Table of density of states near the Fermi level and substitution energy for gallium-doped crystals

The table below lists the density of states near the Fermi level and substitution energy of 19 gallium-doped crystals, all calculated with PBE in VASP.

```
crystal    crystal structure                                                                 defect  DOS within 0.4 eV of the Fermi level (states/eV per atom)  substitution energy (eV)
Al5W                  P6_322                                             Ga-doped, cell of 36 atoms                                                      0.186                       0.3
Al3Pt2                 P-3m1                                             Ga-doped, cell of 30 atoms                                                      0.196                       0.7
AlCuPt2               P4/mmm                                             Ga-doped, cell of 32 atoms                                                      0.226                       0.9
CoPtO2                  R-3m                                             Ga-doped, cell of 28 atoms                                                      0.259                      -1.3
Pt2SiGe               Pmc2_1                                             Ga-doped, cell of 32 atoms                                                      0.260                      -0.4
PdPtSiGe              P2_1/m                                             Ga-doped, cell of 32 atoms                                                      0.269                      -0.5
LiAg2                  P-3m1                                             Ga-doped, cell of 27 atoms                                                      0.274                      -0.1
LiZn                   Fd-3m                                             Ga-doped, cell of 32 atoms                                                      0.314                      -0.3
In3Ni2                 P-3m1                                             Ga-doped, cell of 30 atoms                                                      0.356                      -0.3
AlRh               CsCl type                                             Ga-doped, cell of 32 atoms                                                      0.372                       3.0
GeFe2O4               spinel                                             Ga-doped, cell of 28 atoms                                                      0.470                      -1.0
NbC              zinc blende                                             Ga-doped, cell of 32 atoms                                                      0.490                       2.0
Mo3Si                  Pm-3n                                             Ga-doped, cell of 32 atoms                                                      0.500                       0.6
VSiC2                   P3m1                                             Ga-doped, cell of 36 atoms                                                      0.508                       1.1
Zr4AlCdC2              P-6m2  Ga-doped, −0.75% biaxial strain in the (0001) plane, cell of 32 atoms                                                      0.544                      -0.3
Ni2CuSn                 Amm2                                             Ga-doped, cell of 32 atoms                                                      0.598                      -0.4
Ti2SiGe                 Pmmm    Ga-doped, −1.2% biaxial strain in the (100) plane, cell of 32 atoms                                                      0.664                       0.1
TiCoSi                 P-62m                                             Ga-doped, cell of 27 atoms                                                      0.741                       1.2
V3Al                   Pm-3n                                             Ga-doped, cell of 32 atoms                                                      1.464                      -0.2
```

The density of states near the Fermi level does not follow the substitution energy in any recognisable pattern across this set. Of all the crystals in the table, Ga-doped V3Al has the highest density of states near the Fermi level at 1.464 states/eV per atom, while Ga-doped Al5W has the lowest at 0.186 states/eV per atom.

The defects are neutral, and their energies refer to atoms exchanged with the pure elements.